### Maximum shift of a host atom, defect formation energy and outward shift of the neighbours in point defects in crystals that contain arsenic

Below are 8 point defects in crystals that contain arsenic. For each, the table gives maximum shift of a host atom, defect formation energy and outward shift of the neighbours, calculated with r2SCAN in VASP 6.6.1.

\begin{tabular}{lrrrrr}
\hline
crystal & crystal structure & defect & max. shift of a host atom (Å) & defect formation energy (eV) & mean outward shift of neighbours (Å) \\
\hline
Ga2SbAs & P-4m2 & Sb vacancy, cell of 31 atoms & 0.7 & 2.7 & -0.5 \\
RbZn4As3 & P4/mmm & As vacancy (8-fold site), cell of 31 atoms & 0.3 & 2.0 & -0.3 \\
Al3GaSb3As & R3m & Sb vacancy (next to 1 Al and 3 Ga), cell of 31 atoms & 0.6 & 3.2 & -0.2 \\
GaAlAs2 & P3m1 & Al vacancy (site 3 of 3), cell of 35 atoms & 0.2 & 4.4 & -0.2 \\
Ga5Sb3As2 & R3m & As-on-Sb antisite (site 1 of 3), cell of 30 atoms & 0.1 & -0.5 & -0.1 \\
CaMg2As2 & P-3m1 & As vacancy, cell of 29 atoms & 0.2 & 4.4 & 0.0 \\
Ga2InAs3 & P3m1 & Ga-on-As antisite (site 3 of 6), cell of 36 atoms & 0.0 & 2.2 & 0.0 \\
HfNi4As2 & P4\_2/mnm & Hf-on-Ni antisite, cell of 28 atoms & 0.2 & 0.3 & 0.1 \\
\hline
\end{tabular}

Outward shift of the neighbours spans from −0.5 Å for the Sb vacancy in Ga2SbAs to 0.1 Å for the Hf-on-Ni antisite in HfNi4As2. So the Hf-on-Ni antisite in HfNi4As2 has the largest outward shift of the neighbours and the Sb vacancy in Ga2SbAs the smallest outward shift of the neighbours. Outward shift of the neighbours and maximum shift of a host atom tend to move in opposite directions. Where the outward shift of the neighbours is larger, the maximum shift of a host atom is mostly smaller. The Hf-on-Ni antisite in HfNi4As2 goes against this. Its outward shift of the neighbours is larger than that of the As-on-Sb antisite in Ga5Sb3As2, 0.1 Å against −0.1 Å. Yet its maximum shift of a host atom is larger: 0.2 Å against 0.1 Å. A mean outward shift of the neighbours of −0.3 Å holds for the 3 crystals that contain antimony. The remaining crystals average −0.1 Å. Two points about the defects. They are neutral, and their energies assume atoms are exchanged with the pure elements.